Each row gives one of 7 crystals that contain thallium. The columns hold the effective hole mass and elastic constant C13, as calculated with r2SCAN in VASP.

| crystal | structure | hole mass (mₑ) | C13 (GPa) |
|---|---|---|---|
| KTlI2 | P-3m1 | 1.17 | 11.26 |
| KTlBr2 | P-3m1 | 1.15 | 13.94 |
| KTlCl2 | P-3m1 | 1.31 | 16.28 |
| LaTlTe2 | R-3m | 0.29 | 22.27 |
| LaTlSe2 | R-3m | 0.36 | 26.68 |
| LaTlS2 | R-3m | 0.44 | 29.38 |
| ScTlSe2 | R-3m | 0.26 | 30.18 |

- A higher elastic constant C13 usually goes with a smaller effective hole mass here. This is a tendency, not a strict rule.
- LaTlS2 and LaTlTe2 do not fit the tendency. The elastic constant C13 is 29.38 GPa for LaTlS2 and 22.27 GPa for LaTlTe2. The effective hole mass is 0.44 mₑ for LaTlS2 and 0.29 mₑ for LaTlTe2, so the effective hole mass of LaTlS2 is larger.
- KTlCl2 16.28 GPa, KTlBr2 13.94 GPa, KTlI2 11.26 GPa: one element is replaced by the one below it in the same group. The elastic constant C13 goes down every time.
- The 3 crystals that contain potassium have a mean elastic constant C13 of 13.83 GPa. The others have a mean of 27.13 GPa.
- The elastic constant C13 is highest for ScTlSe2, with 30.18 GPa. It is lowest for KTlI2, with 11.26 GPa.